# Computed maximum atomic spin moment and defect formation energy for point defects in crystals that contain phosphorus

The table below lists the maximum atomic spin moment and defect formation energy of 10 point defects in crystals that contain phosphorus, calculated with PBEsol in VASP.

```
crystal      crystal structure                                                      defect  max. spin moment of an atom (μB)  defect formation energy (eV)
GaAlP2                     R3m  Ga-on-P antisite (next to 3 Al and 1 Ga), cell of 28 atoms                               0.3                         3.492
Fe3P                       I-4                          Fe-on-P antisite, cell of 32 atoms                               2.1                         1.433
Al2PN                     P3m1                                 P vacancy, cell of 35 atoms                               0.1                         1.364
GaIn3As2P2                Amm2           As-on-In antisite (site 1 of 2), cell of 32 atoms                               0.0                         1.576
Sr3P2O8                   R-3m                                 P vacancy, cell of 51 atoms                               0.2                        12.987
CaFeP2O7                   P-1                   O vacancy (site 7 of 7), cell of 43 atoms                               3.6                         4.552
Co3Ni3As4P2                 Cm  Co-on-P antisite (next to 3 Co and 2 Ni), cell of 24 atoms                               1.7                         2.336
NaMnP                   P4/nmm                            O interstitial, cell of 25 atoms                               1.9                        -0.980
FeNiP                    P-62m                         Ni-on-Fe antisite, cell of 27 atoms                               1.3                        -0.108
MnGeP2Se6                    –                         Se vacancy, sheet, cell of 29 atoms                               4.2                         0.625
```

The defect formation energy ranges from -0.980 eV for the O interstitial in NaMnP to 12.987 eV for the P vacancy in Sr3P2O8. No clear connection between the defect formation energy and the maximum atomic spin moment can be discerned in these data.

Each defect is taken to be neutral, and its energy is calculated for the exchange of atoms with the pure elements.